The following table gathers 16 crystals that contain aluminium. For each of them, the maximum zone-centre phonon frequency without LO shift, density, minimum optical phonon frequency and mean nearest-neighbour distance were obtained by calculation with MACE-MPA-0 in MACE.

| crystal | structure | max. phonon at Γ, no LO shift (cm⁻¹) | density (g/cm³) | min. optical phonon at Γ (cm⁻¹) | mean nearest-neighbour distance (Å) |
|---|---|---|---|---|---|
| Al3InAu2 | Fmm2 | 256.30 | 8.59 | 20 | 2.73 |
| TiAl3Pt2 | P-3m1 | 294.58 | 9.20 | 43 | 2.68 |
| TiAlCuRh | P4mm | 282.39 | 7.14 | 111 | 2.59 |
| NbMnAlCo | F-43m | 321.83 | 7.30 | 211 | 2.58 |
| Sc2AlSi2 | Immm | 409.23 | 3.28 | 144 | 2.57 |
| Al4CoIr | P4/mmm | 365.10 | 6.26 | 114 | 2.47 |
| Al2SbP | R3m | 408.00 | 3.47 | 76 | 2.45 |
| AlNi2As | Pmn2_1 | 313.31 | 6.73 | 106 | 2.37 |
| Al6AsP5 | Cm | 411.79 | 2.53 | 71 | 2.32 |
| Sc3AlIn2N6 | C2/m | 557.83 | 5.70 | -193 | 2.19 |
| La3Al2FeO9 | P4/mmm | 654.68 | 6.47 | 54 | 2.07 |
| YAl2BiO6 | R32 | 720.69 | 6.86 | -96 | 2.01 |
| ZnAl3GaCdO8 | R3m | 759.77 | 5.13 | 145 | 1.96 |
| Al2Ga3InN6 | P3m1 | 766.04 | 5.33 | 63 | 1.95 |
| MgHfAl2O6 | R3 | 690.68 | 5.86 | 183 | 1.92 |
| Al5Ga2BN8 | P3m1 | 1077.30 | 3.97 | 45 | 1.84 |

On the whole, the mean nearest-neighbour distance is smaller where the maximum zone-centre phonon frequency without LO shift is higher. This is a tendency, not a strict law. Exceptions exist, and Sc2AlSi2 and AlNi2As provide one. Although Sc2AlSi2 has the higher maximum zone-centre phonon frequency without LO shift of the two, 409.23 cm⁻¹ against 313.31 cm⁻¹, its mean nearest-neighbour distance of 2.57 Å is larger than that of AlNi2As, 2.37 Å. It is useful to split the table. The 3 crystals that contain gallium average 867.70 cm⁻¹ in maximum zone-centre phonon frequency without LO shift, while the others average 437.42 cm⁻¹. The highest maximum zone-centre phonon frequency without LO shift in the table belongs to Al5Ga2BN8 (1077.30 cm⁻¹), the lowest to Al3InAu2 (256.30 cm⁻¹). Negative values among the phonon frequencies above are the customary way of writing imaginary frequencies. When one appears, we conclude that the structure is not stable in this form.